## Table of minimum direct gap and mean nearest-neighbour distance for crystals of space group Cm

The minimum direct gap and mean nearest-neighbour distance of 14 crystals of space group Cm were calculated with HSE06, using VASP, and are collected in the table.

| crystal | minimum direct gap (eV) | mean nearest-neighbour distance (Å) |
|---|---|---|
| AlBiO3 | 3.9 | 1.9035 |
| LaLu3Y2O9 | 5.6 | 2.2338 |
| MgNbVO6 | 4.2 | 1.7965 |
| Ge2Bi2S5 | 1.1 | 2.4978 |
| Ag2HgSiTe3Se | 0.9 | 2.5279 |
| Ga2B3N5 | 5.1 | 1.6340 |
| Sc3Al4GaN8 | 4.5 | 1.9298 |
| Ge2Bi2Te5 | 0.6 | 2.8404 |
| Ta3NbO10 | 3.4 | 1.9247 |
| Zr2Hf2SeS7 | 1.1 | 2.5532 |
| Al4Sb2AsP | 1.7 | 2.4704 |
| Ge4Te3Se | 0.7 | 2.7085 |
| InBiO3 | 4.6 | 2.0867 |
| Mg2ZnCdTe4 | 2.3 | 2.7365 |

The largest mean nearest-neighbour distance belongs to Ge2Bi2Te5 (2.8404 Å) and the smallest to Ga2B3N5 (1.6340 Å). The mean nearest-neighbour distance tends to fall as the minimum direct gap rises. The tendency does not hold for LaLu3Y2O9 and AlBiO3. Although LaLu3Y2O9 has the larger minimum direct gap of the two (5.6 eV, 3.9 eV), its mean nearest-neighbour distance of 2.2338 Å is larger than the 1.9035 Å of AlBiO3.